# Crystals of three elements: calculated static permittivity and density

In this example we computed the static permittivity and density of 10 crystals of three elements. Every calculation used PBEsol and was run in VASP.

| crystal | structure | static relative permittivity | density (g/cm³) |
|---|---|---|---|
| ScVO4 | I4_1/a | 22.8 | 4.3 |
| TeSO6 | R-3 | 21.5 | 5.5 |
| ThGeO4 | I4_1/a | 19.6 | 8.1 |
| CsSrH3 | cubic perovskite | 18.2 | 3.4 |
| ScAsO4 | I4_1/amd | 13.2 | 4.4 |
| Na3GaO3 | C2/m | 12.4 | 3.3 |
| MgZn2S3 | I-4m2 | 8.2 | 3.4 |
| Mg2TeS | P3m1 | 8.1 | 3.1 |
| YScF6 | Fm-3m | 6.9 | 2.8 |
| ZnSiO3 | Ibam | 5.6 | 3.3 |

The static permittivity was highest for ScVO4 at 22.8 and lowest for ZnSiO3 at 5.6. When we sorted the crystals by density, the static permittivity mostly rose along with it: where the density was higher, the static permittivity was usually higher too. The trend did not hold for every pair. ThGeO4 had the higher density (8.1 g/cm³ against 4.3 g/cm³), yet its static permittivity (19.6) was lower than that of ScVO4 (22.8).